### Minimum direct gaps of crystals that contain fluorine

The table lists the minimum direct gaps of 10 crystals that contain fluorine, calculated with HSE06@PBE in GPAW. The geometries come from a prior relaxation with PBE. Unlike the other values, the mean atomic mass comes directly from the formula.

```
crystal     structure  minimum direct gap (eV)  mean atomic mass (u)
PbClF          P4/nmm                    4.508                  87.2
TaO2F          P4/mmm                    4.340                  58.0
Ca2ClF3           R3m                    7.300                  28.8
Na2LiAg2F5       Imm2                    3.275                  36.4
Cs4AgF5          C2/m                    5.227                  73.5
Li2BiAsF12        P-1                    4.916                  32.9
LiAgF2         Pmn2_1                    3.401                  38.2
CdHOF          P6_3mc                    3.819                  37.1
LiAgF2         P4/mmm                    3.975                  38.2
Cs4RbBr2F3     P4/mmm                    5.281                  83.4
```

No consistent trend connects the mean atomic masses to the minimum direct gaps in this set. The minimum direct gap ranges from 3.275 eV for Na2LiAg2F5 to 7.300 eV for Ca2ClF3. Crystals that contain lithium, 4 in number, average 3.892 eV in minimum direct gap, compared with 5.079 eV for the rest.